The density, density of states near the Fermi level and volume per atom in this table rest on calculations with PBEsol in CP2K and cover 7 crystals of space group Pmmn. The calculations do not produce the mean atomic mass. The formula alone determines it.

```
crystal  mean atomic mass (u)  density (g/cm³)  DOS within 0.2 eV of the Fermi level (states/eV per atom)  volume per atom (Å³)
RuB2                    40.90              7.6                                                      0.222                 8.916
PtSi                   111.58             12.8                                                      0.123                14.443
TiNi2Ge                 59.47              8.0                                                      0.525                12.402
Cu3Ge                   65.82              8.8                                                      0.274                12.441
CuAg2Sn                 99.50              9.4                                                      0.281                17.485
NbNi2Ge                 70.73              8.9                                                      0.893                13.262
NiSi                    43.39              6.4                                                      0.273                11.331
```

At 17.485 Å³, the volume per atom of CuAg2Sn is the largest in the table. The smallest volume per atom belongs to RuB2, with 8.916 Å³. As a rule, the mean atomic mass is higher where the volume per atom is larger, with some exceptions. One exception involves CuAg2Sn and PtSi. The volume per atom of CuAg2Sn (17.485 Å³) exceeds that of PtSi (14.443 Å³), while its mean atomic mass (99.50 u) is lower than that of PtSi (111.58 u).